Calculated values of density of states near the Fermi level, density, volume per atom and formation energy for 9 crystals that contain tin follow. Method: rVV10. Program: VASP 6.6.1.

```
crystal     structure  DOS within 0.2 eV of the Fermi level (states/eV per atom)  density (g/cm³)  volume per atom (Å³)  formation energy (eV/atom)
InAg4Sn2Sb     I4/mmm                                                        0.5             7.49                25.098                      0.1433
WSnSe4           P3m1                                                        0.3             6.94                24.670                     -0.1543
NbSnTeSe3        P3m1                                                        0.7             6.15                25.932                     -0.3070
CuSnO2         P4/nmm                                                        0.4             5.84                15.242                     -1.0092
ZrSnTe2S2       P-6m2                                                        0.4             5.40                27.128                     -0.4467
NbSnSe2S2       P-3m1                                                        0.4             5.20                23.097                     -0.6151
Ti4AlSnC2       P-6m2                                                        0.4             5.10                14.691                     -0.6891
NbSn2S6         P-3m1                                                        0.3             4.32                22.308                     -0.6668
VSnS4           P-3m1                                                        0.4             3.95                20.862                     -0.6464
```

In most cases, the volume per atom is larger where the formation energy is higher. InAg4Sn2Sb has a higher formation energy than ZrSnTe2S2 (0.1433 eV/atom against -0.4467 eV/atom). Its volume per atom is nevertheless smaller: 25.098 Å³ against 27.128 Å³. CuSnO2 sits at the bottom in formation energy with -1.0092 eV/atom. InAg4Sn2Sb sits at the top with 0.1433 eV/atom.

Not all crystals here are known to be makeable. Some exist only as calculated structures.